## Films that contain hafnium and their electron affinity, ionisation energy and band gap

Below you'll find electron affinity, ionisation energy and band gap for 12 films that contain hafnium. These are calculated values. I used GPAW 26.7.0 with HSE06@PBE. Before these runs, the structures were relaxed with a different method, PBE.

```
crystal          crystal structure                     film  electron affinity (eV)  ionisation energy (eV)  band gap (eV)
HfZnSb2(11-20)                 R3m                    4.5 Å                     4.1                    5.26          1.190
ZrHfSO3(010)                     –   10 Å, S at the surface                     4.0                    7.66          3.707
Hf2S3O(001)                   P2_1                   13.1 Å                     3.4                    5.95          2.500
Hf5Se2O8(001)                    –  13 Å, Se at the surface                     3.4                    6.80          3.363
HfCdO3(001)                   C2/m                   21.2 Å                     3.3                    7.31          3.975
MgHf2O5(010)                  Cmcm                   10.4 Å                     3.2                    8.41          5.199
Hf3W2O10(001)                    –    8 Å, W at the surface                     3.0                    4.47          1.485
HfSiO4(110)               I4_1/amd                   11.7 Å                     2.9                    9.18          6.268
MgHfN2(110)                  I-42d                    6.9 Å                     2.4                    4.59          2.226
SrHfCO(11-20)                  R3m                    6.9 Å                     1.8                    3.27          1.503
CaHfO2F2(11-20)                R3m                    7.4 Å                     1.2                    6.95          5.707
Y2HfO5(001)                   Cmcm                   10.9 Å                     1.1                    5.63          4.534
```

The largest band gap in the table belongs to HfSiO4(110) (6.268 eV). The smallest belongs to HfZnSb2(11-20) (1.190 eV). Ionisation energy and band gap tend to go together. Where the ionisation energy is higher, the band gap is usually larger too. HfZnSb2(11-20) and SrHfCO(11-20) go against this. HfZnSb2(11-20) has the higher ionisation energy of the two (5.26 eV against 3.27 eV), but its band gap is smaller: 1.190 eV against 1.503 eV.